# Calculated effective hole mass, formation energy, volume per atom and minimum direct gap of crystals of space group Cm

All of the numbers in the following table come from calculations with rVV10, run in the unnamed code. They give the effective hole mass, formation energy, volume per atom and minimum direct gap of 8 crystals of space group Cm.

```
crystal	hole mass (mₑ)	formation energy (eV/atom)	volume per atom (Å³)	minimum direct gap (eV)
Pb4NClF4	3.298	-1.478	22.3	1.95
WMo3Te5S3	1.920	-0.407	23.6	0.70
W4Te5S3	1.524	-0.289	23.7	1.00
W2Mo2Te5Se2S	1.376	-0.269	24.3	0.86
W3Te5Se	1.281	-0.041	25.9	0.94
W2Mo2TeSe7	1.046	-0.463	22.1	1.09
Zr2Hf3SeS9	0.715	-1.658	23.2	0.86
PtSn2Se3S3	0.368	-0.405	23.7	0.93
```

Reading down the column, we find that the volume per atom is largest for W3Te5Se, at 25.9 Å³, and smallest for W2Mo2TeSe7, at 22.1 Å³. There is a clear trend between the volume per atom and the formation energy. On the whole, the crystals with a larger volume per atom also show a higher formation energy. An exception can be found in Zr2Hf3SeS9 and W2Mo2TeSe7. With 23.2 Å³, Zr2Hf3SeS9 has a larger volume per atom than W2Mo2TeSe7 with 22.1 Å³, yet its formation energy (-1.658 eV/atom) is lower than the formation energy of W2Mo2TeSe7 (-0.463 eV/atom).